# Data on band gap and ionisation energy for sheets that contain selenium

The table lists band gap and ionisation energy for 8 sheets that contain selenium, calculated with r2SCAN+D4 in VASP 6.6.1. Lattice parameters and atomic positions come from an earlier relaxation with r2SCAN+D3(BJ).

```
crystal,form,band gap (eV),ionisation energy (eV)
TeSeO6,2 layers,3.0,9.552
GaSe,2 layers,2.1,5.696
In4Se3S,2 layers,1.6,5.992
Bi2TeSe2,single layer,1.5,6.167
BiSbTeSe2,single layer,1.1,5.794
BiSbTe2Se,single layer,1.0,5.297
Sb2Se3,single layer,0.8,5.574
Sb4Te3Se3,2 layers,0.5,5.055
```

The table shows a tendency for the ionisation energy to be higher in crystals whose band gap is larger. Against the trend, GaSe, although its band gap (2.1 eV) is larger than that of Bi2TeSe2 (1.5 eV), has an ionisation energy of 5.696 eV, which is lower than the 6.167 eV of Bi2TeSe2. For the 4 entries that contain antimony, the mean band gap is 0.9 eV, compared with 2.0 eV for all other entries.